The band gaps reported here for 10 crystals of space group C2/m that contain oxygen are calculated values. They were obtained with GPAW, using PBE. The crystal structures were relaxed beforehand with PBEsol. Unlike the other columns, the mean atomic mass is not obtained from the calculations but from the formula of each crystal.

```
crystal     mean atomic mass (u)  band gap (eV)
Mg2ZnO3                    27.00           2.79
HfSi3O8                    32.56           3.51
HfSiGe2O8                  39.99           2.40
Cd2As2O7                   44.24           1.58
WMoO5                      51.40           0.00
ZrHfO4                     55.62           3.53
Co3Pd2PtO6                 56.73           0.00
LaTa3O9                    63.52           2.38
HfCdO3                     67.78           2.50
HfO2                       70.16           4.96
```

No clear relation between the band gap and the mean atomic mass is apparent in this table. For HfSi3O8 and ZrHfO4, nearly identical band gaps (3.51 eV vs 3.53 eV) are accompanied by distinctly different mean atomic masses (32.56 u vs 55.62 u). Averaged over the 5 crystals that contain hafnium, the band gap is 3.38 eV. For the other crystals, the average is 1.35 eV.

Band gaps from PBE tend to be smaller than measured band gaps.